## Phosphorus vacancies in crystals that contain phosphorus: calculated outward shift of the neighbours, defect formation energy and maximum shift of a host atom

Listed below are the calculated outward shift of the neighbours, defect formation energy and maximum shift of a host atom of 6 phosphorus vacancies in crystals that contain phosphorus. The calculations were done with PBEsol in VASP.

\begin{tabular}{lrrrrr}
\hline
crystal & crystal structure & defect & mean outward shift of neighbours (Å) & defect formation energy (eV) & max. shift of a host atom (Å) \\
\hline
AlGa3As3P & R3m & P vacancy, cell of 31 atoms & -0.1 & 3.00 & 0.548 \\
B6AsP5 & Cm & P vacancy (site 4 of 5), cell of 35 atoms & 0.1 & 5.92 & 0.157 \\
In3SbP2 & I-4m2 & P vacancy, cell of 29 atoms & -0.3 & 2.25 & 0.718 \\
CuP2 & P2\_1/c & P vacancy (4-fold site), cell of 23 atoms & 0.0 & 2.43 & 0.552 \\
Al3GaAsP3 & Cm & P vacancy (next to 2 Al and 2 Ga), −1\% biaxial strain in the (001) plane, cell of 31 atoms & -0.2 & 3.55 & 0.574 \\
Na3P & P6\_3/mmc & P vacancy, cell of 23 atoms & 0.1 & 2.47 & 0.355 \\
\hline
\end{tabular}

Looking down the table, one sees that the outward shift of the neighbours mostly runs opposite to the maximum shift of a host atom: crystals with a larger maximum shift of a host atom usually have a smaller outward shift of the neighbours. A comparison of the P vacancy in CuP2 with the P vacancy in AlGa3As3P runs against this tendency: the P vacancy in CuP2 has a larger maximum shift of a host atom (0.552 Å against 0.548 Å), and yet its outward shift of the neighbours, 0.0 Å, is larger than the −0.1 Å of the P vacancy in AlGa3As3P.